## Point defects in crystals that contain tin and their calculated change in volume per atom and distance to the site's neighbours

Listed below are the change in volume per atom and distance to the site's neighbours of 10 point defects in crystals that contain tin. The values were calculated with SevenNet 0.13.0 at the SevenNet-0 level.

<table>
<tr><th>crystal</th><th>crystal structure</th><th>defect</th><th>change in volume (%)</th><th>mean distance to neighbours (Å)</th></tr>
<tr><td>TaSn2</td><td>I4/mcm</td><td>Al-doped, cell of 24 atoms</td><td>−1.0</td><td>3.3224</td></tr>
<tr><td>Ca2GeSn</td><td>Amm2</td><td>12.5% In</td><td>0.1</td><td>2.7712</td></tr>
<tr><td>Si6Ge5Sn</td><td>Cm</td><td>As-doped, cell of 24 atoms</td><td>0.2</td><td>2.5068</td></tr>
<tr><td>SiGeSn2C4</td><td>P-4m2</td><td>In-doped, cell of 32 atoms</td><td>0.5</td><td>2.2052</td></tr>
<tr><td>SiGe5Sn3C9</td><td>P31m</td><td>Bi-doped, cell of 36 atoms</td><td>0.8</td><td>2.2097</td></tr>
<tr><td>BaAg2SnS4</td><td>I222</td><td>Bi-doped, cell of 32 atoms</td><td>1.3</td><td>2.6307</td></tr>
<tr><td>SiSn</td><td>P3m1</td><td>Bi-doped, cell of 24 atoms</td><td>1.3</td><td>2.7090</td></tr>
<tr><td>Sc2ZnSnO6</td><td>R3</td><td>Bi-doped, cell of 40 atoms</td><td>1.8</td><td>2.3059</td></tr>
<tr><td>Ge5SnN8</td><td>R-3m</td><td>O-doped, cell of 28 atoms</td><td>2.4</td><td>2.1443</td></tr>
<tr><td>Si7SnC8</td><td>R3m</td><td>12.5% B</td><td>3.0</td><td>2.0207</td></tr>
</table>

A broad inverse correlation between change in volume per atom and distance to the site's neighbours is observed, with a larger change in volume per atom mostly going together with a smaller distance to the site's neighbours. This tendency is not followed by Bi-doped BaAg2SnS4 and In-doped SiGeSn2C4. Although the change in volume per atom of Bi-doped BaAg2SnS4 is larger (1.3 % against 0.5 %), its distance to the site's neighbours of 2.6307 Å is larger than the 2.2052 Å of In-doped SiGeSn2C4. The distances to the site's neighbours range from 2.0207 Å for Si7SnC8 with 12.5% B to 3.3224 Å for Al-doped TaSn2. For the 3 crystals that contain carbon, the distance to the site's neighbours averages 2.1452 Å, against 2.6272 Å for all other entries.